Fermi velocity and maximum atomic spin moment of crystals of space group R-3m

This table brings together 7 crystals of space group R-3m and their Fermi velocity and maximum atomic spin moment. The numbers come from r2SCAN+rVV10 calculations run in VASP. The crystal structures had been relaxed beforehand with PBE. Keep in mind that the mean atomic mass column is taken from the formula, not from the calculations.

```
crystal	mean atomic mass (u)	mean Fermi velocity (×10⁵ m/s)	max. spin moment of an atom (μB)
AlCo	43.0	3.518	1.787
FeCo	57.4	3.486	2.862
FeCo2Ni	58.1	2.814	2.789
Eu2TeSe	127.6	1.505	6.553
EuMnO2	59.7	1.500	6.460
Eu2SeS	103.7	1.498	6.530
Eu2SeO	99.7	1.376	6.537
```

The Fermi velocity ranges from 1.376 ×10⁵ m/s for Eu2SeO up to 3.518 ×10⁵ m/s for AlCo. If you sort the crystals by Fermi velocity, the maximum atomic spin moment generally falls as you go, if not at every single step. Eu2TeSe goes against this: its Fermi velocity is higher than that of Eu2SeS (1.505 ×10⁵ m/s against 1.498 ×10⁵ m/s), yet its maximum atomic spin moment is larger (6.553 μB against 6.530 μB). The 4 crystals that contain europium have a mean Fermi velocity of 1.470 ×10⁵ m/s. The others average 3.273 ×10⁵ m/s.